## Calculated transverse speed of sound, elastic constant C33, shear modulus and minimum optical phonon frequency of crystals that contain lanthanum

The table below holds 15 crystals that contain lanthanum. Its columns give the transverse speed of sound, elastic constant C33, shear modulus and minimum optical phonon frequency. The values come from calculations with PET-OMat-S in UPET 0.3.1.

\begin{tabular}{lrrrrr}
\hline
crystal & structure & transverse speed of sound (km/s) & C33 (GPa) & shear modulus (GPa) & min. optical phonon at Γ (cm⁻¹) \\
\hline
LiLaAg & P-6m2 & 1.3 & 35.7 & 9.8 & 87.8 \\
LiLa2ZnIn2 & P-6m2 & 1.6 & 35.7 & 15.7 & -59.8 \\
LaAg2 & P6/mmm & 1.3 & 41.6 & 13.8 & 74.6 \\
LaMnPb2 & I4/mmm & 1.6 & 53.6 & 24.2 & 41.8 \\
La2ZnAg & P4/mmm & 1.8 & 54.0 & 21.2 & 70.7 \\
La5Pb3Br & P6\_3/mcm & 1.8 & 54.2 & 25.5 & 31.8 \\
La2ZnAu & P4/mmm & 1.5 & 57.2 & 19.4 & 57.6 \\
LaY2 & P-6m2 & 1.8 & 58.6 & 16.3 & 31.6 \\
NaLaBiI & P4/mmm & 1.7 & 60.1 & 16.0 & 32.5 \\
La2Mg17 & R-3m & 3.2 & 76.8 & 24.4 & 61.5 \\
LaAlGa & P-6m2 & 3.0 & 85.0 & 48.3 & 80.4 \\
La2In8Co & P4/mmm & 2.0 & 95.1 & 30.7 & 43.7 \\
LaScBi2O6 & R3 & 1.8 & 106.2 & 23.0 & 76.6 \\
LaGa5Pt & P4/mmm & 2.4 & 133.9 & 44.9 & 61.7 \\
LaMo2B2 & I4/mmm & 2.9 & 154.1 & 59.9 & 109.1 \\
\hline
\end{tabular}

Crystals with a higher elastic constant C33 mostly have a higher transverse speed of sound as well. This is a tendency, not a strict rule. One exception is LaScBi2O6 against La2Mg17. LaScBi2O6 has the higher elastic constant C33 (106.2 GPa against 76.8 GPa). Yet its transverse speed of sound is lower: 1.8 km/s against 3.2 km/s.

We see the same break with NaLaBiI and La2ZnAg. For NaLaBiI, the elastic constant C33 is 60.1 GPa. For La2ZnAg, it is 54.0 GPa. So NaLaBiI has the higher elastic constant C33 of the two. Still, its transverse speed of sound is lower: 1.7 km/s for NaLaBiI and 1.8 km/s for La2ZnAg. The 3 crystals that contain silver have a mean elastic constant C33 of 43.8 GPa. The others have a mean of 80.9 GPa.

Read the negative entries in this table as imaginary phonon frequencies. Such frequencies indicate that the crystal is not stable in the given structure.